# Computed values of maximum zone-centre phonon frequency without LO shift and mean nearest-neighbour distance in crystals of space group P3m1

Below are maximum zone-centre phonon frequency without LO shift and mean nearest-neighbour distance for 7 crystals of space group P3m1. Every value is a calculated result. The calculations used AM05 and were run in SIESTA.

| crystal | max. phonon at Γ, no LO shift (cm⁻¹) | mean nearest-neighbour distance (Å) |
|---|---|---|
| Hg4Se3S | 257.96 | 2.636 |
| MgZnPI | 402.93 | 2.446 |
| InBN2 | 1137.19 | 1.714 |
| MgCd3Te2Se2 | 248.85 | 2.708 |
| ZnCd3Te2Se2 | 198.98 | 2.674 |
| WMoN2 | 754.60 | 1.984 |
| CuAgCl2 | 247.91 | 2.376 |

In this table, a larger mean nearest-neighbour distance tends to go with a lower maximum zone-centre phonon frequency without LO shift. The tendency has exceptions. Compare Hg4Se3S with CuAgCl2. The mean nearest-neighbour distance is 2.636 Å for Hg4Se3S and 2.376 Å for CuAgCl2, so it is larger for Hg4Se3S. The maximum zone-centre phonon frequency without LO shift is 257.96 cm⁻¹ for Hg4Se3S and 247.91 cm⁻¹ for CuAgCl2, which is higher for Hg4Se3S.